Crystals that contain oxygen: maximum atomic spin moments

I ran SCAN calculations in VASP on 13 crystals that contain oxygen to get their maximum atomic spin moments. The table gives the results. The crystal structures were relaxed beforehand with PBEsol, not with the method used here. The mean atomic mass is determined by the formula and is not a computed result.

| crystal | structure | mean atomic mass (u) | max. spin moment of an atom (μB) |
|---|---|---|---|
| TiV3O8 | P2/m | 27 | 1.26 |
| MnO2 | P4_2/mnm | 29 | 2.59 |
| MgCr4NiO8 | F-43m | 30 | 2.85 |
| VCdO3 | P4mm | 42 | 0.81 |
| MoO2 | P4_2/mnm | 43 | 1.85 |
| FeCuSn2O6 | R3 | 45 | 4.04 |
| Sr2RuSnO6 | I4/m | 49 | 0.00 |
| Sr2NiWO6 | P4/mcc | 51 | 1.69 |
| Sr2NiWO6 | I4/m | 51 | 1.69 |
| Hf2TiTaO8 | P2 | 59 | 0.70 |
| Hf3VO8 | C2/m | 60 | 0.99 |
| BiFeO3 | R3c | 63 | 3.95 |
| Gd2CuO4 | I4/mmm | 63 | 6.83 |

Of all entries, Gd2CuO4 comes out with the largest maximum atomic spin moment (6.83 μB), while Sr2RuSnO6 has the smallest (0.00 μB). As far as I can tell, the mean atomic mass and the maximum atomic spin moment vary independently in this table. I get a mean maximum atomic spin moment of 1.02 μB for the 3 crystals that contain vanadium and 2.62 μB for the remaining ones.